## Calculated values of electron affinity and minimum direct gap across films with (100) faces

Below we give the electron affinity and minimum direct gap for 7 films with (100) faces, as calculated with BLYP in SIESTA. A preceding relaxation with PBEsol provides the crystal structures used here.

| crystal | crystal structure | film | electron affinity (eV) | minimum direct gap (eV) |
|---|---|---|---|---|
| Na5Br2Cl3(100) | C2/m | 4.5 Å | 1.040 | 5.0 |
| BaCdPF(100) | P4/nmm | 8.6 Å | 1.818 | 1.4 |
| KCu3S2(100) | C2/m | 13.2 Å | 2.573 | 0.6 |
| Al3As2P(100) | I-4m2 | 7.9 Å | 3.717 | 1.8 |
| NbGaO4(100) | I-4m2 | 7.6 Å | 4.024 | 3.1 |
| GaCuO2(100) | Pna2_1 | 10.7 Å | 4.613 | 0.4 |
| NbCoO4(100) | C2/m | 5.8 Å | 6.480 | 0.2 |

A larger electron affinity mostly goes with a smaller minimum direct gap in this set. One exception is NbGaO4(100): its electron affinity is larger than that of BaCdPF(100) (4.024 eV against 1.818 eV), yet its minimum direct gap is larger (3.1 eV against 1.4 eV). The electron affinity ranges from 1.040 eV for Na5Br2Cl3(100) to 6.480 eV for NbCoO4(100). We split the table into the 3 crystals that contain oxygen and the others. Their mean electron affinity is 5.039 eV and 2.287 eV, respectively.